Calculated values of mean nearest-neighbour distance and elastic constant C12 are given below for 16 crystals that contain molybdenum. All calculations were performed with PET-MAD-S 1.6 in UPET 0.3.1.

| crystal | structure | mean nearest-neighbour distance (Å) | C12 (GPa) |
|---|---|---|---|
| VMoC | I-4m2 | 1.99 | 128.2 |
| Ti2MoCN2 | P3m1 | 2.11 | 177.8 |
| W4MoN5 | P-6m2 | 2.17 | 203.4 |
| TiNb2MoN4 | P3m1 | 2.18 | 129.3 |
| Ta3WMo4N4 | P4mm | 2.18 | 219.5 |
| NbMoN2 | P4/mmm | 2.19 | 363.8 |
| ZrMoCN | P3m1 | 2.20 | 82.4 |
| Mo2AsP | P-6m2 | 2.48 | 73.8 |
| TaMoSi2 | R-3m | 2.52 | 106.8 |
| TiPtMo2 | P4_2/mmc | 2.55 | 134.2 |
| PdMoGe | P4/nmm | 2.55 | 187.7 |
| GaMo2 | P6_3/mmc | 2.60 | 212.2 |
| TiRu2Mo | P4/mmm | 2.64 | 94.5 |
| Ti2RuMo | P4/mmm | 2.69 | 109.8 |
| NbPtMo2 | P4/mmm | 2.71 | 260.1 |
| TiNbMo2 | Heusler | 2.78 | 116.2 |

The elastic constant C12 and the mean nearest-neighbour distance do not appear to be related in any clear way here. Averaged over the 4 crystals that contain niobium, the elastic constant C12 is 217.4 GPa. The remaining crystals average 144.2 GPa.